## Computed volume per atom and density for a set of crystals of four elements

Listed below are 11 crystals of four elements together with their volume per atom and density. Each value comes from a calculation with LDA+U in the unnamed plane-wave code.

```
crystal,volume per atom (Å³),density (g/cm³)
La2MgGeO6 (R-3),11.27,6.9
TaVAl2O8 (I-4),9.16,6.3
Sc2TaVO8 (I-4),10.20,6.1
CsLiMoSe4 (F-43m),43.30,3.0
KHf2BiO6 (I-42m),13.03,8.9
SrCaNb2O6 (P4/mmm),12.49,5.4
SrCaTi2O6 (P4/mmm),11.33,4.7
SrCaHf2O6 (P4/mmm),13.31,7.2
SrMgTi2O6 (Fm-3m),11.19,4.5
SrCaZr2O6 (P4/mmm),13.58,5.0
KTi2BiO6 (I-42m),11.42,6.4
```

The volume per atom does not follow the density in any clear way across this set. The relation used here is simple. Density is the mean atomic mass divided by the volume per atom, and with u and Å³ as units the conversion factor to g/cm³ is 1.6605.

It should be kept in mind that some of these crystals exist only on paper. Calculations like these cannot show whether they can be made.